**Crystals of space group Cm that contain sulfur: mean nearest-neighbour distance and density**

The table holds mean nearest-neighbour distance and density for 6 crystals of space group Cm that contain sulfur. The values come from SevenNet-l3i5+D3(BJ) calculations run in SevenNet. The mean atomic mass column follows directly from each formula.

```
crystal     mean nearest-neighbour distance (Å)  mean atomic mass (u)  density (g/cm³)
WSeS                                      2.453                 98.29            8.779
Bi2Sb2Te5S                                2.972                133.15            7.128
In6TeSe2S3                                2.614                 89.22            5.081
Ga6TeSe2S3                                2.436                 66.67            4.578
MgZn3S4                                   2.343                 43.59            3.581
Al6TeSe2S3                                2.411                 45.30            3.088
```

On the whole, sorting by mean atomic mass also sorts by mean nearest-neighbour distance, with some departures. WSeS goes against this: its mean atomic mass is higher than that of In6TeSe2S3 (98.29 u against 89.22 u), yet its mean nearest-neighbour distance is smaller (2.453 Å against 2.614 Å). Mean nearest-neighbour distance ranges from 2.343 Å for MgZn3S4 to 2.972 Å for Bi2Sb2Te5S.